Outward shift of the neighbours and maximum shift of a host atom for a set of point defects in crystals that contain chlorine

For 14 point defects in crystals that contain chlorine I computed the outward shift of the neighbours and maximum shift of a host atom with PET-OMat-S in UPET, and the results are collected in the table below.

| crystal | crystal structure | defect | mean outward shift of neighbours (Å) | max. shift of a host atom (Å) |
|---|---|---|---|---|
| Rb2CaSnCl6 | R3 | Rb vacancy (site 1 of 2), cell of 29 atoms | 0.18 | 0.730 |
| CdCl2 | – | Cd vacancy, sheet, cell of 35 atoms | 0.17 | 0.175 |
| Cs2CrAgCl6 | P-3m1 | Cl vacancy, cell of 29 atoms | 0.14 | 0.269 |
| Ni3Sn2PCl | R3m | Sn vacancy (7-fold site), cell of 27 atoms | 0.14 | 0.159 |
| Cs2BrCl | P4/mmm | Cl vacancy, +1.2% biaxial strain in the (001) plane, cell of 31 atoms | 0.12 | 0.122 |
| Cs4PCl | Pmc2_1 | Cl-on-P antisite, cell of 24 atoms | 0.11 | 0.736 |
| NaCl | rock salt | Na vacancy, cell of 53 atoms | 0.11 | 0.108 |
| NaAgCl2 | P2/m | Ag vacancy (site 2 of 2), cell of 23 atoms | 0.11 | 0.336 |
| Na6MnCl8 | Fm-3m | Na vacancy, cell of 29 atoms | 0.08 | 0.176 |
| Mg4AsBr3Cl2 | P-62m | Mg vacancy (next to 2 As and 3 Br), cell of 29 atoms | 0.08 | 0.183 |
| Li2MnCl4 | I4/mmm | Li-on-Mn antisite, cell of 28 atoms | 0.05 | 0.133 |
| Li6BrClO2 | P4/mmm | Br-on-Cl antisite, cell of 40 atoms | 0.03 | 0.029 |
| Au2BrCl | I4_1md | Au-on-Cl antisite, −2.4% biaxial strain in the (001) plane, cell of 32 atoms | -0.16 | 0.996 |
| CsRbICl | P4mm | Cl-on-I antisite, cell of 32 atoms | -0.23 | 0.413 |

The outward shift of the neighbours is largest for the Rb vacancy in Rb2CaSnCl6, at 0.18 Å, and smallest for the Cl-on-I antisite in CsRbICl, at -0.23 Å. Comparing the outward shift of the neighbours with the maximum shift of a host atom row by row, no consistent pattern shows up.